## Computed density, volume per atom and bulk modulus for crystals that contain germanium

In the following table, 8 crystals that contain germanium are compared by their density, volume per atom and bulk modulus, as calculated with PBE in VASP 6.6.1. Values of the mean atomic mass come from the chemical formula alone and are not outputs of the calculations.

```json
[
  {"crystal": "Si2Ge3Sn3", "structure": "P3m1", "density (g/cm³)": 4.8, "volume per atom (Å³)": 27.28, "bulk modulus (GPa)": 50.42, "mean atomic mass (u)": 78.77},
  {"crystal": "SiGe2SnO8", "structure": "Cmm2", "density (g/cm³)": 5.8, "volume per atom (Å³)": 9.98, "bulk modulus (GPa)": 208.47, "mean atomic mass (u)": 35.00},
  {"crystal": "SiGeSnO6", "structure": "P1", "density (g/cm³)": 3.8, "volume per atom (Å³)": 15.22, "bulk modulus (GPa)": 30.23, "mean atomic mass (u)": 35.05},
  {"crystal": "Si4GeSn3", "structure": "P-43m", "density (g/cm³)": 4.3, "volume per atom (Å³)": 26.36, "bulk modulus (GPa)": 58.72, "mean atomic mass (u)": 67.64},
  {"crystal": "Si2GeSnO8", "structure": "P2/m", "density (g/cm³)": 5.5, "volume per atom (Å³)": 9.53, "bulk modulus (GPa)": 229.60, "mean atomic mass (u)": 31.29},
  {"crystal": "Ta4GeC3", "structure": "P-43m", "density (g/cm³)": 10.6, "volume per atom (Å³)": 16.37, "bulk modulus (GPa)": 171.07, "mean atomic mass (u)": 104.06},
  {"crystal": "SiGe", "structure": "rock salt", "density (g/cm³)": 4.7, "volume per atom (Å³)": 17.94, "bulk modulus (GPa)": 83.32, "mean atomic mass (u)": 50.36},
  {"crystal": "GeSn3O8", "structure": "Cmmm", "density (g/cm³)": 6.5, "volume per atom (Å³)": 11.87, "bulk modulus (GPa)": 177.36, "mean atomic mass (u)": 46.40}
]
```

Across the table, the mean atomic mass is usually higher where the volume per atom is larger. Compared with Ta4GeC3, Si4GeSn3 has a larger volume per atom (26.36 Å³ versus 16.37 Å³) but a lower mean atomic mass (67.64 u versus 104.06 u), contrary to the general pattern. At 27.28 Å³, Si2Ge3Sn3 has the largest volume per atom in the table, and Si2GeSnO8, at 9.53 Å³, has the smallest.